# Computed values for crystals of three elements: effective hole masses

For 13 crystals of three elements I ran PBEsol calculations in GPAW. The table shows the resulting effective hole masses. For the structures I used r2SCAN relaxations done in advance, with a different method from the one used here. The mean atomic mass column comes straight from the chemical formula, not from the calculations.

| crystal | structure | mean atomic mass (u) | hole mass (mₑ) |
|---|---|---|---|
| In2TeS4 | I4/m | 69.35 | 2.03 |
| Hf3SiO8 | Immm | 57.63 | 1.76 |
| CsPbBr3 | Pnma | 115.96 | 1.61 |
| Na2GeS3 | Cmc2_1 | 35.80 | 1.32 |
| SiGeO4 | P2_1/c | 27.45 | 1.24 |
| LiNbS3 | R3c | 39.21 | 0.79 |
| Mn3BeSe4 | P-43m | 61.21 | 0.71 |
| MnBe3Se4 | P-43m | 49.73 | 0.70 |
| Hf5SiN8 | F-43m | 73.76 | 0.68 |
| Ti5SiN8 | F-43m | 27.11 | 0.58 |
| Mg4TeSe3 | P-43m | 57.72 | 0.45 |
| PbTiO3 | cubic perovskite | 60.61 | 0.42 |
| AlIn3N4 | Pm | 53.43 | 0.16 |

As far as I can tell, the effective hole mass doesn't follow the mean atomic mass here, in either direction. Taking only the 3 crystals that contain nitrogen, the average effective hole mass is 0.47 mₑ. The remaining crystals average 1.10 mₑ.